Mean nearest-neighbour distance, formation energy and density computed for a set of crystals of four elements

Each of the 11 crystals of four elements in the table was calculated with PBEsol in VASP, and the table gives the resulting mean nearest-neighbour distance, formation energy and density.

\begin{tabular}{lrrrr}
\hline
crystal & structure & mean nearest-neighbour distance (Å) & formation energy (eV/atom) & density (g/cm³) \\
\hline
LiTi2AlO6 & Pmm2 & 1.794 & -2.759 & 2.87 \\
AlPb2PS6 & Fm-3m & 2.466 & -0.234 & 5.64 \\
CaZrCo2O6 & R32 & 1.935 & -2.136 & 5.96 \\
ZrTi2WSi4 & I-4m2 & 2.515 & -0.290 & 6.09 \\
TlSbPBr & R3m & 2.876 & -0.288 & 6.61 \\
GaAuTeSe & Cc & 2.527 & -0.229 & 7.36 \\
Sr2HfPbO6 & Fm-3m & 2.224 & -2.596 & 7.59 \\
Ru2W2Si7Ge & Pm & 2.493 & -0.369 & 8.66 \\
HfNb2V2N5 & R3m & 2.130 & -1.324 & 9.03 \\
In5Ag3Au2Bi2 & Cm & 2.832 & 0.012 & 10.22 \\
Ta3Ni3SiGe2 & P-6 & 2.436 & -0.499 & 12.01 \\
\hline
\end{tabular}

Crystals with a higher formation energy tend to have a larger mean nearest-neighbour distance as well, though not in every case. The comparison of AlPb2PS6 with ZrTi2WSi4 runs against the tendency: the formation energy of AlPb2PS6 is higher (-0.234 eV/atom against -0.290 eV/atom), whereas its mean nearest-neighbour distance is smaller (2.466 Å against 2.515 Å). Averaged over the 3 crystals that contain oxygen, the formation energy is -2.497 eV/atom, while the remaining crystals average -0.403 eV/atom. Of all the entries, In5Ag3Au2Bi2 reaches the highest formation energy and LiTi2AlO6 the lowest, with 0.012 eV/atom and -2.759 eV/atom respectively.